Computed effective electron mass and transverse speed of sound of crystals that contain chlorine

For 6 crystals that contain chlorine, the table gives the effective electron mass and transverse speed of sound. The values come from calculations with vdW-DF-cx, carried out in SIESTA. The formula alone fixes the mean atomic mass listed in the table.

```
crystal   structure  electron mass (mₑ)  mean atomic mass (u)  transverse speed of sound (km/s)
Cs3RbCl4      Im-3m                0.43                 78.25                             1.830
LaYCl6          P-6                4.45                 55.06                             2.374
LiNbCl6         R-3                1.47                 39.07                             2.252
K5ICl4         R-3m                0.45                 46.42                             1.982
CsRb3Cl4      Im-3m                0.38                 66.39                             1.980
Cs3BrCl2       Immm                0.39                 91.59                             1.349
```

As a rule, a larger effective electron mass goes with a higher transverse speed of sound, though the rule need not hold for every pair. Cs3RbCl4 and CsRb3Cl4 form an exception. The effective electron mass of Cs3RbCl4 (0.43 mₑ) is larger than that of CsRb3Cl4 (0.38 mₑ). Even so, the transverse speed of sound of Cs3RbCl4 (1.830 km/s) is lower than that of CsRb3Cl4 (1.980 km/s). The transverse speed of sound ranges from 1.349 km/s for Cs3BrCl2 to 2.374 km/s for LaYCl6. A mean transverse speed of sound of 1.720 km/s holds for the 3 crystals that contain caesium. The rest have a mean of 2.203 km/s.